## Gap between filled and empty levels and defect formation energy for point defects in crystals that contain selenium

We calculated the gap between filled and empty levels and defect formation energy of 6 point defects in crystals that contain selenium with PBEsol, using GPAW. The values are collected below.

| crystal | crystal structure | defect | gap between filled and empty levels (eV) | defect formation energy (eV) |
|---|---|---|---|---|
| Ti3SnSe8 | – | Sn-on-Se antisite (next to 1 Sn and 2 Ti), sheet, cell of 36 atoms | 0.016 | 0.939 |
| Sb4Te5Se | C2/m | Se-on-Te antisite (site 1 of 3), cell of 30 atoms | 0.055 | -0.120 |
| Pb2SeS | P3m1 | S-on-Se antisite, cell of 36 atoms | 1.041 | -0.118 |
| K2Ag2TeSe | P4mm | K interstitial, cell of 25 atoms | 0.000 | 1.629 |
| AlTlSeS | R3m | Se-on-S antisite, cell of 28 atoms | 0.000 | 0.265 |
| SnPbSeS | R3m | S-on-Sn antisite, cell of 28 atoms | 0.000 | 1.980 |

There is a general tendency for the gap between filled and empty levels to be smaller in crystals where the defect formation energy is higher. The tendency does not hold for the Sn-on-Se antisite in Ti3SnSe8 and the Se-on-S antisite in AlTlSeS. With a defect formation energy of 0.939 eV against 0.265 eV, the Sn-on-Se antisite in Ti3SnSe8 still has a gap between filled and empty levels of 0.016 eV, which is larger than the 0.000 eV of the Se-on-S antisite in AlTlSeS. With a defect formation energy of -0.120 eV for the Se-on-Te antisite in Sb4Te5Se and -0.118 eV for the S-on-Se antisite in Pb2SeS, the two are close in defect formation energy, yet their gaps between filled and empty levels differ clearly: 0.055 eV against 1.041 eV.

Defect energies are given for neutral defects, with atoms exchanged with the pure elements.